### Table of electron affinity and interlayer binding energy for a set of sheets that contain tellurium

The following table gives calculated values for 6 sheets that contain tellurium. The electron affinity and interlayer binding energy were computed with r2SCAN+D3(BJ), and all runs were performed with GPAW 26.7.0.

| crystal | form | electron affinity (eV) | binding energy of the two layers (J/m²) |
|---|---|---|---|
| Sb2TeSe2 | parallel, Se over Te | 4.6 | 0.33 |
| Bi2TeSe2 | turned 180°, Se over Te | 4.7 | 0.30 |
| HgPbTe2 | parallel, Te over Hg | 4.7 | 0.25 |
| InTe | parallel, Te over a hollow | 3.9 | 0.23 |
| HfTeSe | turned 180°, Se over Te | 4.8 | 0.20 |
| Bi2Te2S | turned 180°, Te over Te | 4.4 | 0.18 |

The values of electron affinity are bounded by those of HfTeSe and InTe, at 4.8 eV and 3.9 eV respectively. The values of electron affinity and interlayer binding energy do not appear to be related in any systematic way here.